## Computed values of density, volume per atom and formation energy for crystals of three elements

For this report, the density, volume per atom and formation energy of 8 crystals of three elements were calculated with rev-vdW-DF2 using CP2K 2026.2, and the results are collected in the following table.

| crystal | structure | density (g/cm³) | volume per atom (Å³) | formation energy (eV/atom) |
|---|---|---|---|---|
| Nb3Se2S4 | P1 | 5.1 | 20.516 | -1.10 |
| Ba3Te2Se | P-6m2 | 5.0 | 41.377 | -1.86 |
| PdMoGe | P4/nmm | 9.4 | 16.267 | -0.06 |
| Ge4Se7S | P3m1 | 5.3 | 22.990 | -0.15 |
| Nb6InSn | Pm-3 | 8.7 | 18.854 | -0.02 |
| ZrHfN2 | I4_1/amd | 10.5 | 11.720 | -2.08 |
| Zr3SnS8 | Imm2 | 4.0 | 22.256 | -1.23 |
| Ga2SeS | P-6m2 | 4.4 | 23.660 | -0.67 |

Of all the crystals in the table, Nb6InSn has the highest formation energy at -0.02 eV/atom, while ZrHfN2 has the lowest formation energy at -2.08 eV/atom. For these crystals, the formation energy and the density vary without any clear connection to each other.